### Results for crystals that contain palladium: density of states near the Fermi level, density and volume per atom

The table lists density of states near the Fermi level, density and volume per atom for 10 crystals that contain palladium. All values were calculated with MS2 in GPAW 26.7.0.

\begin{tabular}{lrrrr}
\hline
crystal & structure & DOS within 0.2 eV of the Fermi level (states/eV per atom) & density (g/cm³) & volume per atom (Å³) \\
\hline
Li2GaPd & F-43m & 0.36 & 5.754 & 13.709 \\
LiGa6Pd & P4/mmm & 0.27 & 6.162 & 17.910 \\
TiNb2PdSi4 & Pm & 0.40 & 6.253 & 15.019 \\
ZrNb2PdSi4 & Pm & 0.52 & 6.439 & 15.982 \\
ScAlPd2 & Heusler & 0.46 & 7.435 & 15.901 \\
LiGa2Pd & Heusler & 0.21 & 7.461 & 14.066 \\
Ni3PdSi2Ge2 & Pm & 0.26 & 7.628 & 13.168 \\
TaNb2PdSi4 & Pm & 0.42 & 7.998 & 15.196 \\
ScGaPd2 & Heusler & 0.47 & 8.621 & 15.772 \\
PdTe & NiAs type & 0.50 & 9.287 & 20.921 \\
\hline
\end{tabular}

PdTe and Ni3PdSi2Ge2 mark the two ends of the volume per atom range. The value is 20.921 Å³ for PdTe and 13.168 Å³ for Ni3PdSi2Ge2. In most cases, the crystal with the higher density of states near the Fermi level also has the larger volume per atom. TaNb2PdSi4 and LiGa6Pd go against this tendency. TaNb2PdSi4 has the higher density of states near the Fermi level of the two (0.42 states/eV per atom against 0.27 states/eV per atom). Yet its volume per atom is smaller: 15.196 Å³ against 17.910 Å³.